I calculated the density and Debye temperature of 6 crystals that contain cadmium with revPBE+D3(BJ) in SIESTA, and the results are in the table below.

| crystal | structure | density (g/cm³) | elastic Debye temperature (K) |
|---|---|---|---|
| Cd3Se2S | I-4m2 | 5.290 | 167 |
| CdTe | wurtzite | 5.787 | 135 |
| CsKCd2Cl6 | Fm-3m | 3.455 | 230 |
| ZnCd2Te2Se | P3m1 | 5.798 | 156 |
| CdSe | wurtzite | 5.559 | 149 |
| CdS | wurtzite | 4.791 | 182 |

CsKCd2Cl6 has the highest Debye temperature in the table, 230 K, and CdTe the lowest, 135 K. The density and the Debye temperature mostly move in opposite directions here: when the density is higher, the Debye temperature tends to be lower. Compare ZnCd2Te2Se and CdTe: the density is higher for ZnCd2Te2Se (5.798 g/cm³, against 5.787 g/cm³), but the Debye temperature is higher (156 K, against 135 K). In the series CdS 182 K, CdSe 149 K, CdTe 135 K, only one element changes, moving down a group of the periodic table, and the Debye temperature falls at every step.